For 7 point defects in crystals that contain nitrogen we calculated the outward shift of the neighbours and density of states near the Fermi level with PBEsol in Quantum ESPRESSO, and the results are gathered in the table below.

```
crystal,crystal structure,defect,mean outward shift of neighbours (Å),DOS within 0.4 eV of the Fermi level (states/eV per atom)
Ta5NbN6,P-6,"Ta vacancy (site 2 of 4), cell of 35 atoms",0.06,0.199
ZrTiN2,R-3m,"Ti vacancy, cell of 31 atoms",0.09,0.328
Ga2AsN,P3m1,"As vacancy, cell of 35 atoms",-0.40,0.139
ZrHfCN,R3m,"N vacancy, cell of 27 atoms",0.06,0.232
Zr3HfN4,R-3m,"Hf vacancy, cell of 31 atoms",0.11,0.284
ZrTi2N3,P-3m1,"Ti vacancy, cell of 23 atoms",0.08,0.337
Zr2Ti2CN3,R3m,"Ti vacancy (next to 6 N), cell of 31 atoms",0.10,0.271
```

- The highest density of states near the Fermi level in the table belongs to the Ti vacancy in ZrTi2N3 (0.337 states/eV per atom), and the lowest to the As vacancy in Ga2AsN (0.139 states/eV per atom).
- As a rule of thumb for this table, a larger outward shift of the neighbours goes along with a higher density of states near the Fermi level, though not in every case.
- One exception to this is the Hf vacancy in Zr3HfN4, which has a larger outward shift of the neighbours than the Ti vacancy in ZrTi2N3 (0.11 Å against 0.08 Å), yet its density of states near the Fermi level of 0.284 states/eV per atom is lower than the 0.337 states/eV per atom of the Ti vacancy in ZrTi2N3.
- The 3 crystals that contain titanium have a mean density of states near the Fermi level of 0.312 states/eV per atom, while the others average 0.213 states/eV per atom.